**Calculated work function and density of states near the Fermi level of films with (11-20) faces that contain carbon**

For 8 films with (11-20) faces that contain carbon, the work function and density of states near the Fermi level were calculated with HSE06 using the unnamed code, and the results are given below. The crystal structures were relaxed beforehand with r2SCAN.

<table>
<tr><th>crystal</th><th>crystal structure</th><th>film</th><th>work function (eV)</th><th>DOS within 0.2 eV of the Fermi level (states/eV per atom)</th></tr>
<tr><td>NbWSi2C4(11-20)</td><td>P3m1</td><td>7.8 Å</td><td>4.127</td><td>0.176</td></tr>
<tr><td>Si5C3(11-20)</td><td>P3m1</td><td>7.9 Å</td><td>4.939</td><td>0.193</td></tr>
<tr><td>Zr2TaSiC4(11-20)</td><td>P3m1</td><td>5.1 Å</td><td>3.449</td><td>0.228</td></tr>
<tr><td>Zr3NbC2N2(11-20)</td><td>R-3m</td><td>4.8 Å</td><td>3.012</td><td>0.261</td></tr>
<tr><td>V3Al2WC2(11-20)</td><td>P3m1</td><td>7.3 Å</td><td>3.841</td><td>0.286</td></tr>
<tr><td>TiV2C2(11-20)</td><td>R-3m</td><td>8.8 Å</td><td>3.325</td><td>0.372</td></tr>
<tr><td>Ta2AlC(11-20)</td><td>P6_3/mmc</td><td>7.7 Å</td><td>3.737</td><td>0.477</td></tr>
<tr><td>Ti2GaC(11-20)</td><td>P6_3/mmc</td><td>7.6 Å</td><td>2.981</td><td>0.490</td></tr>
</table>

Crystals with a higher density of states near the Fermi level mostly have a smaller work function. Ta2AlC(11-20) and Zr3NbC2N2(11-20) go against this tendency. The density of states near the Fermi level of Ta2AlC(11-20) is higher (0.477 states/eV per atom against 0.261 states/eV per atom), yet its work function is larger: 3.737 eV against 3.012 eV. V3Al2WC2(11-20) and Zr2TaSiC4(11-20) also break the tendency: V3Al2WC2(11-20) has the higher density of states near the Fermi level (0.286 states/eV per atom against 0.228 states/eV per atom), yet its work function is larger (3.841 eV against 3.449 eV). The 3 crystals that contain silicon have a mean density of states near the Fermi level of 0.199 states/eV per atom, the others one of 0.377 states/eV per atom.